Calculated volume per atom and density of states near the Fermi level of crystals that contain indium

Using VASP 6.6.1 with PBEsol, we calculated the volume per atom and density of states near the Fermi level of 11 crystals that contain indium. The results are tabulated here.

| crystal | structure | volume per atom (Å³) | DOS within 0.2 eV of the Fermi level (states/eV per atom) |
|---|---|---|---|
| In2Se3 | R-3m | 23.92 | 0.87 |
| Ti2InS4I | P4/mmm | 25.95 | 0.76 |
| LaInAu | P-62m | 24.51 | 0.48 |
| In4CuAu3 | P2/m | 21.03 | 0.43 |
| In4Au | I4_1/a | 24.03 | 0.41 |
| In2Ag | I4/mcm | 21.77 | 0.40 |
| YInB2N4 | Pmmm | 10.54 | 0.38 |
| CaAl2In2 | Imm2 | 23.92 | 0.29 |
| In2GeO2 | C2/c | 18.85 | 0.25 |
| Hf2InC | R3m | 17.20 | 0.25 |
| In3SbN2 | Imm2 | 20.18 | 0.21 |

A higher density of states near the Fermi level mostly goes with a larger volume per atom, though not in every case. For YInB2N4 and In3SbN2, the trend is reversed: 0.38 states/eV per atom against 0.21 states/eV per atom in density of states near the Fermi level, but 10.54 Å³ against 20.18 Å³ in volume per atom, so the volume per atom of YInB2N4 is smaller.

The trend is also broken by In4CuAu3, whose density of states near the Fermi level (0.43 states/eV per atom) is higher than that of CaAl2In2 (0.29 states/eV per atom) but whose volume per atom (21.03 Å³) is smaller than the 23.92 Å³ found for CaAl2In2. Among all entries, In2Se3 has the highest density of states near the Fermi level at 0.87 states/eV per atom, while In3SbN2 has the lowest at 0.21 states/eV per atom.